For 9 crystals that contain molybdenum, the maximum zone-centre phonon frequency without LO shift, mean nearest-neighbour distance and minimum optical phonon frequency were calculated with EAM, using LAMMPS. The results are given in the table below.

| crystal | max. phonon at Γ, no LO shift (cm⁻¹) | mean nearest-neighbour distance (Å) | min. optical phonon at Γ (cm⁻¹) |
|---|---|---|---|
| TiCu2Mo (Pmn2_1) | 257.6 | 2.667 | −76.84 |
| TaW4Mo3 (Cmmm) | 255.7 | 2.739 | 48.04 |
| TaW2Mo (Cmm2) | 239.7 | 2.742 | 77.77 |
| Ta2WMo3 (Amm2) | 244.6 | 2.747 | 93.21 |
| Ta2Mo (CdI2 type) | 193.6 | 2.774 | 96.79 |
| TiMo7 (P2/m) | 307.9 | 2.716 | 109.74 |
| CoMo3 (P4/mmm) | 278.9 | 2.684 | 136.61 |
| TiMo3 (P4/mmm) | 266.0 | 2.740 | 152.30 |
| TiMo3 (Immm) | 304.8 | 2.739 | 155.85 |

Among these crystals, the mean nearest-neighbour distance of Ta2Mo is the largest, at 2.774 Å. That of TiCu2Mo is the smallest, at 2.667 Å. On the whole, a larger mean nearest-neighbour distance goes together with a lower maximum zone-centre phonon frequency without LO shift in this table. One exception concerns TiMo3 (Immm) and TiCu2Mo. The mean nearest-neighbour distance is larger for TiMo3 (Immm) (2.739 Å) than for TiCu2Mo (2.667 Å), while the maximum zone-centre phonon frequency without LO shift of TiMo3 (Immm), at 304.8 cm⁻¹, is higher than that of TiCu2Mo, at 257.6 cm⁻¹. For TaW2Mo and TiMo3 (Immm), the mean nearest-neighbour distance is nearly equal (2.742 Å and 2.739 Å), while the maximum zone-centre phonon frequency without LO shift differs markedly (239.7 cm⁻¹ and 304.8 cm⁻¹). A remark on the table: any negative phonon frequency represents an imaginary one. The structure in question is therefore not stable as given.